Computed distance to the site's neighbours, maximum gap near the Fermi level and change in volume per atom for point defects in crystals that contain germanium

The table below lists the distance to the site's neighbours, maximum gap near the Fermi level and change in volume per atom of 10 point defects in crystals that contain germanium, calculated with r2SCAN in the unnamed code.

```
crystal,crystal structure,defect,mean distance to neighbours (Å),max. gap near the Fermi level (eV),change in volume (%)
Ge4Te3S,Cm,"Cl-doped, cell of 32 atoms",2.854,0.35,0.4
Ge3As4,P31c,"C-doped, cell of 28 atoms",1.945,0.23,-3.0
Si5GeN8,Pm,"O-doped, cell of 28 atoms",1.857,2.87,1.9
Mg2TiGeO6,R3,"Si-doped, cell of 40 atoms",1.819,3.78,-1.2
Mg2Zn2SiGeS8,C2/m,"Li-doped, cell of 28 atoms",2.512,0.23,-0.3
ZnGeO3,R3c,"S-doped, cell of 40 atoms",2.190,1.76,3.7
Ge,diamond,3.12% P,2.429,0.20,0.3
Ag2GeS3,Cmc2_1,"Ga-doped, cell of 36 atoms",2.291,0.95,-0.5
BeCdGe2P4,I-4,"Hg-doped, cell of 40 atoms",2.498,1.22,-0.1
Ge3N4,P6_3/m,"O-doped, cell of 42 atoms",1.918,2.32,1.4
```

Among these crystals, Si-doped Mg2TiGeO6 shows the largest maximum gap near the Fermi level (3.78 eV), while Ge with 3.12% P shows the smallest (0.20 eV). In most cases, a crystal with a larger maximum gap near the Fermi level than another has the smaller distance to the site's neighbours of the two. Compared with C-doped Ge3As4, Hg-doped BeCdGe2P4 has a larger maximum gap near the Fermi level (1.22 eV versus 0.23 eV) but a larger distance to the site's neighbours (2.498 Å versus 1.945 Å), contrary to the general pattern. For the 3 crystals that contain sulfur, the mean maximum gap near the Fermi level comes to 0.51 eV, whereas the other crystals average 1.77 eV.